**Grüneisen parameter and elastic constant C33 of crystals of space group P3m1**

The table holds calculated Grüneisen parameter and elastic constant C33 of 7 crystals of space group P3m1. Method: PBEsol. Program: Quantum ESPRESSO 7.5.

\begin{tabular}{lrr}
\hline
crystal & Grüneisen parameter at 300 K & C33 (GPa) \\
\hline
YScAlN3 & 1.925 & 428.7 \\
AlBP2 & 0.527 & 303.2 \\
MgZn2O3 & 0.585 & 225.2 \\
ScGaN2 & 0.669 & 193.0 \\
In2AsP & 0.560 & 118.1 \\
Cd2HgS3 & 0.320 & 94.0 \\
MgCdTe2 & 0.356 & 62.6 \\
\hline
\end{tabular}

The Grüneisen parameter is largest for YScAlN3 (1.925) and smallest for Cd2HgS3 (0.320). Crystals with a higher elastic constant C33 mostly have a larger Grüneisen parameter as well. Compare AlBP2 and ScGaN2. For AlBP2, the elastic constant C33 is 303.2 GPa, for ScGaN2 it is 193.0 GPa. So the elastic constant C33 of AlBP2 is higher. But the Grüneisen parameter of AlBP2, 0.527, is smaller than that of ScGaN2, 0.669.